For 14 crystals that contain thallium we ran PBEsol calculations in VASP 6.6.1. The table shows the resulting densities. Unlike the other columns, the mean atomic mass is taken from the formula and not from the calculations.

\begin{tabular}{lrrr}
\hline
crystal & structure & density (g/cm³) & mean atomic mass (u) \\
\hline
Mg10TlAs & Amm2 & 3.3 & 44 \\
V2InTlO6 & R3 & 3.6 & 52 \\
Rb2GaTlCl6 & P4/mmm & 3.7 & 66 \\
CsTlCl3 & Fm-3m & 4.4 & 89 \\
CsTiTlBr6 & P3m1 & 5.0 & 96 \\
AlTlP2 & R3m & 5.2 & 73 \\
GaTlCu2S4 & I-4 & 5.5 & 66 \\
KTlPb2I6 & Amm2 & 5.9 & 142 \\
GaIn2TlSb4 & Pm & 6.1 & 124 \\
In3TlBi2Sb2 & Cm & 6.8 & 151 \\
Tl2CO3 & C2/m & 7.7 & 78 \\
Tl3SeO4F & I4/mcm & 7.8 & 86 \\
In2Tl & P6/mmm & 8.9 & 145 \\
TlPd6BBi & P-6 & 12.5 & 118 \\
\hline
\end{tabular}

On the whole, a higher mean atomic mass goes with a higher density in this table. Expect some exceptions. Compare KTlPb2I6 with Tl3SeO4F: KTlPb2I6 has a higher mean atomic mass (142 u versus 86 u), and still its density of 5.9 g/cm³ is lower than the 7.8 g/cm³ of Tl3SeO4F. The heavier atoms of KTlPb2I6 would by themselves make it denser than Tl3SeO4F. It is less dense all the same, because each atom takes up more room, 40.283 Å³ compared with 18.308 Å³. TlPd6BBi comes out on top in density, at 12.5 g/cm³, while Mg10TlAs sits at the bottom with 3.3 g/cm³.